Computed electron affinity, ionisation energy and band gap for films that contain nitrogen

The table collects PBEsol results from Quantum ESPRESSO for the electron affinity, ionisation energy and band gap of 13 films that contain nitrogen.

| crystal | crystal structure | film | electron affinity (eV) | ionisation energy (eV) | band gap (eV) |
|---|---|---|---|---|---|
| Li4HN(001) | – | 10 Å, Li at the surface | 1.4 | 2.444 | 1.03 |
| YScInN3(110) | I4mm | 9.4 Å | 2.9 | 3.738 | 0.87 |
| Mg3BN3(110) | P4/mmm | 10.9 Å | 3.3 | 3.748 | 0.43 |
| YAl2N3(110) | Cmc2_1 | 10.0 Å | 1.7 | 3.795 | 2.06 |
| Sc2InN3(110) | I4/mmm | 4.5 Å | 3.0 | 4.056 | 1.04 |
| ScInN2(010) | – | 9 Å, Sc at the surface | 2.8 | 4.202 | 1.42 |
| NaSi2N3(110) | Cmc2_1 | 14.3 Å | 1.3 | 4.482 | 3.18 |
| AlGaInN3(010) | Cm | 14.7 Å | 4.1 | 5.298 | 1.23 |
| AlGaB2N4(010) | Cm | 7.1 Å | 3.2 | 5.312 | 2.09 |
| GaAlN2(100) | Pmn2_1 | 4.7 Å | 3.9 | 5.532 | 1.66 |
| AlN(10-10) | – | 8 Å, Al at the surface | 3.1 | 5.712 | 2.59 |
| ZrSiN2F2(010) | – | 7 Å, F at the surface | 3.2 | 5.953 | 2.71 |
| BN(11-20) | wurtzite | 3.8 Å | 4.1 | 6.247 | 2.10 |

With 3.18 eV, NaSi2N3(110) tops the table in band gap, and Mg3BN3(110) comes last with 0.43 eV. The band gap mostly increases along with the ionisation energy: a higher ionisation energy usually comes with a larger band gap. AlGaInN3(010) departs from this trend: its ionisation energy is higher than that of YAl2N3(110) (5.298 eV against 3.795 eV), yet its band gap is smaller (1.23 eV against 2.06 eV).